**Volume per atom, effective hole mass and density of crystals that contain gallium, calculated values**

We report the volume per atom, effective hole mass and density of 18 crystals that contain gallium. Each value was calculated with r2SCAN, as implemented in VASP.

```
crystal	structure	volume per atom (Å³)	hole mass (mₑ)	density (g/cm³)
AlGaIn6N8	P3m1	14.31	0.25	6.510
Ga2CdO4	spinel	11.52	1.49	6.505
ScGaIn4N6	P3	14.68	0.50	6.205
Ga3AlN4	Amm2	11.19	0.46	5.421
AlGa5Sb2As4	P1	24.70	0.11	5.147
GaIn5As2P4	P1	25.60	0.15	4.960
Ga4InAg3S8	P4/m	21.09	0.87	4.793
Al5Ga3Sb8	Cm	29.30	0.14	4.668
Al3Ga2Sb4As	Imm2	27.87	0.15	4.662
Al3Ga2Sb4As	Cm	27.92	0.15	4.652
Al3GaSb2As2	Amm2	26.00	0.18	4.343
Ga3InP4	P-4m2	21.53	0.23	4.318
AlGa4In3P8	Pm	22.25	0.25	4.189
AlGaB4N6	Pm	7.52	0.78	4.119
AlGaIn2P4	P-4m2	22.89	0.24	4.083
Li4AlGa3O8	P1	10.58	1.31	3.844
GaBP2	R3m	15.82	0.26	3.740
Al3Ga3AsP5	P3m1	20.76	0.36	3.465
```

The effective hole mass and the density show no clear relation in this set. The mean density is 5.564 g/cm³ among the 4 crystals that contain nitrogen and 4.526 g/cm³ among the rest.